For 7 crystals with the hcp structure, we calculated the mean nearest-neighbour distance, maximum zone-centre phonon frequency without LO shift, minimum optical phonon frequency and lattice parameter c with RPBE, using SIESTA. The results are collected in the table below.

```
crystal,mean nearest-neighbour distance (Å),"max. phonon at Γ, no LO shift (cm⁻¹)",min. optical phonon at Γ (cm⁻¹),c (Å)
Ru,2.676,240,187,4.3196
Ir,2.749,189,107,4.4800
Pd,2.804,193,68,4.6407
Ti,2.913,174,123,4.7093
Al,2.845,294,132,4.7866
Li,3.074,323,133,5.0189
Zr,3.216,149,75,5.2123
```

As a rule, the lattice parameter c tends to be larger where the mean nearest-neighbour distance is larger. An example that does not fit is Ti, whose mean nearest-neighbour distance (2.913 Å) is larger than that of Al (2.845 Å), although its lattice parameter c (4.7093 Å) is smaller than that of Al (4.7866 Å). The mean nearest-neighbour distance ranges from 2.676 Å for Ru to 3.216 Å for Zr.